# Results for density of states near the Fermi level, volume per atom and product of resistivity and mean free path of crystals of two elements

For 10 crystals of two elements, the density of states near the Fermi level, volume per atom and product of resistivity and mean free path were calculated with PBE in Quantum ESPRESSO, and the results are collected in the following table. No calculation enters the mean atomic mass, which is fixed by the formula of each crystal.

| crystal | DOS within 0.2 eV of the Fermi level (states/eV per atom) | mean atomic mass (u) | volume per atom (Å³) | resistivity × mean free path (×10⁻¹⁶ Ω m²) |
|---|---|---|---|---|
| HfB2 (P6/mmm) | 0.10 | 66.7 | 9.970 | 21.8 |
| AlNi (CsCl type) | 0.43 | 42.8 | 12.093 | 7.3 |
| NiPt (P4/mmm) | 1.48 | 126.9 | 13.382 | 4.8 |
| TiRu (CsCl type) | 0.26 | 74.5 | 14.617 | 15.7 |
| ZrB (rock salt) | 0.59 | 51.0 | 14.745 | 7.3 |
| TaV (Cmmm) | 1.72 | 115.9 | 16.040 | 4.1 |
| TiSi (rock salt) | 0.30 | 38.0 | 16.500 | 35.9 |
| HfRu (CsCl type) | 0.21 | 139.8 | 17.135 | 23.5 |
| ZrRu (CsCl type) | 0.31 | 96.1 | 17.519 | 17.3 |
| ScAg (CsCl type) | 0.84 | 76.4 | 20.296 | 10.6 |

- The product of resistivity and mean free path ranges from 4.1 ×10⁻¹⁶ Ω m² for TaV to 35.9 ×10⁻¹⁶ Ω m² for TiSi.
- The density of states near the Fermi level and the product of resistivity and mean free path are broadly related in the opposite sense, a higher density of states near the Fermi level usually going with a smaller product of resistivity and mean free path.
- An exception is provided by TiSi and HfB2. The density of states near the Fermi level is higher for TiSi, at 0.30 states/eV per atom compared with 0.10 states/eV per atom, yet the product of resistivity and mean free path of TiSi is larger, at 35.9 ×10⁻¹⁶ Ω m² compared with 21.8 ×10⁻¹⁶ Ω m².
- In the series TiRu 15.7 ×10⁻¹⁶ Ω m², ZrRu 17.3 ×10⁻¹⁶ Ω m², HfRu 23.5 ×10⁻¹⁶ Ω m², in which a single element is replaced by the next one down its group, the product of resistivity and mean free path rises at each step.